## Crystals of space group I4/mcm that contain fluorine: calculated band gap, density and lattice parameter a

Listed below are 7 crystals of space group I4/mcm that contain fluorine together with their band gap, density and lattice parameter a. These values were obtained from calculations with PBEsol performed in GPAW. The column for the mean atomic mass was determined by the formula of each compound, not by the calculations.

```
crystal	band gap (eV)	density (g/cm³)	mean atomic mass (u)	a (Å)
Tl3SeO4F	2.673	7.85	86.1	7.46
K3SeO4F	4.060	3.08	31.0	7.26
Na3SeO4F	3.531	3.30	25.7	6.51
CsAgF3	0.000	5.73	59.6	6.31
RbAgF3	0.000	5.07	50.1	6.16
CsHF2	6.577	3.97	43.0	6.11
AgAuF4	0.637	7.24	63.5	5.69
```

For these crystals, the band gap was not a useful guide to the lattice parameter a, as the two showed no clear relation. Of the crystals in the table, Tl3SeO4F had the largest lattice parameter a, at 7.46 Å, and AgAuF4 the smallest, at 5.69 Å.